The substitution energy and density of states near the Fermi level of 15 scandium-doped crystals were computed with VASP 6.6.1, using PBEsol, and are shown in the following table.

```
crystal    crystal structure                      defect  substitution energy (eV)  DOS within 0.4 eV of the Fermi level (states/eV per atom)
Y2Mg                     R32  Sc-doped, cell of 24 atoms                      0.06                                                       1.30
HfCo               CsCl type  Sc-doped, cell of 32 atoms                     -0.07                                                       0.96
CaTaFe4                F-43m  Sc-doped, cell of 24 atoms                     -0.62                                                       0.85
Ta5Si3              P6_3/mcm  Sc-doped, cell of 32 atoms                      0.22                                                       0.66
Hf5GaSn3            P6_3/mcm  Sc-doped, cell of 36 atoms                     -0.13                                                       0.58
CaHgGeSb2              P-6m2  Sc-doped, cell of 30 atoms                      0.03                                                       0.46
ZrBeB                  P-6m2  Sc-doped, cell of 24 atoms                      0.88                                                       0.46
Nb2PC               P6_3/mmc  Sc-doped, cell of 32 atoms                     -0.74                                                       0.31
Zr2Hf2CN3                R3m  Sc-doped, cell of 32 atoms                     -0.04                                                       0.27
YC2                   I4/mmm  Sc-doped, cell of 24 atoms                      0.45                                                       0.26
ZrTa2C3                P-3m1  Sc-doped, cell of 24 atoms                      0.07                                                       0.26
TiBe12                I4/mmm  Sc-doped, cell of 52 atoms                      0.31                                                       0.20
ZrTiC2                  R-3m  Sc-doped, cell of 28 atoms                      1.04                                                       0.18
TiC                rock salt  Sc-doped, cell of 32 atoms                      1.34                                                       0.16
ZrHfC2                P4/mmm  Sc-doped, cell of 32 atoms                      0.97                                                       0.16
```

If one sorts the crystals by density of states near the Fermi level, the substitution energy mostly moves the other way: a higher density of states near the Fermi level tends to come with a lower substitution energy. Compare Sc-doped Y2Mg with Sc-doped Nb2PC. The density of states near the Fermi level of Sc-doped Y2Mg is higher (1.30 states/eV per atom against 0.31 states/eV per atom), while its substitution energy is higher (0.06 eV against -0.74 eV), contrary to the tendency. Averaged over the 7 crystals that contain carbon, the density of states near the Fermi level is 0.23 states/eV per atom. The remaining crystals give a mean of 0.68 states/eV per atom. We treat the defects as neutral, and the energies given are for exchange of atoms with the pure elements.